# Calculated mean nearest-neighbour distance and density for crystals of space group R-3 that contain oxygen

We calculated mean nearest-neighbour distance and density for 11 crystals of space group R-3 that contain oxygen with SevenNet-l3i5 in SevenNet, and the results are collected in the table below. Mean atomic mass is listed for reference only. It comes from the formula, not from the calculations.

| crystal | mean nearest-neighbour distance (Å) | mean atomic mass (u) | density (g/cm³) |
|---|---|---|---|
| NaLa2FeO6 | 2.028 | 45.26 | 5.8 |
| Al3InO6 | 1.905 | 29.18 | 4.7 |
| MgAg2C2O6 | 1.578 | 32.73 | 4.7 |
| Sr2TaAlO6 | 2.108 | 47.92 | 6.5 |
| KNbO3 | 2.092 | 36.00 | 3.8 |
| Ba2TaBiO6 | 2.197 | 76.06 | 7.8 |
| La2TiFeO6 | 2.070 | 47.75 | 6.2 |
| La2MgMoO6 | 2.126 | 49.41 | 6.3 |
| CdTiO3 | 1.968 | 41.65 | 5.6 |
| La4Ti3O12 | 2.033 | 46.91 | 6.2 |
| La2MgMnO6 | 2.040 | 45.31 | 6.2 |

Ba2TaBiO6 comes out on top for mean nearest-neighbour distance with 2.197 Å, while MgAg2C2O6 sits at the bottom with 1.578 Å. Sorting by mean atomic mass mostly sorts by mean nearest-neighbour distance as well: crystals with a higher mean atomic mass generally show a larger mean nearest-neighbour distance. La4Ti3O12 goes against this: its mean atomic mass is higher than that of KNbO3 (46.91 u against 36.00 u), yet its mean nearest-neighbour distance is smaller (2.033 Å against 2.092 Å).